Crystals of space group Cc compared by lattice parameter a, band gap and static permittivity

The table below lists the calculated lattice parameter a, band gap and static permittivity of 6 crystals of space group Cc. All values were obtained with PBEsol in the unnamed code.

| crystal | a (Å) | band gap (eV) | static relative permittivity |
|---|---|---|---|
| Si3Sn3N8 | 8.57 | 1.4 | 13.11 |
| Si3GeSn2N8 | 8.35 | 2.0 | 10.98 |
| ZrSi3Ge2N8 | 8.06 | 2.9 | 10.08 |
| Si3Ge2SnN8 | 8.12 | 2.7 | 9.87 |
| HfSi3Ge2N8 | 8.06 | 3.0 | 9.79 |
| Si3Ge3N8 | 8.02 | 3.2 | 9.08 |

There is a general tendency for the band gap to be smaller in crystals whose lattice parameter a is larger. At the upper end of the band gap column stands Si3Ge3N8 with 3.2 eV. At the lower end stands Si3Sn3N8 with 1.4 eV.

Measured band gaps are usually larger than those calculated with PBEsol. The results here do not indicate whether every crystal listed can be made. Several may exist only on paper.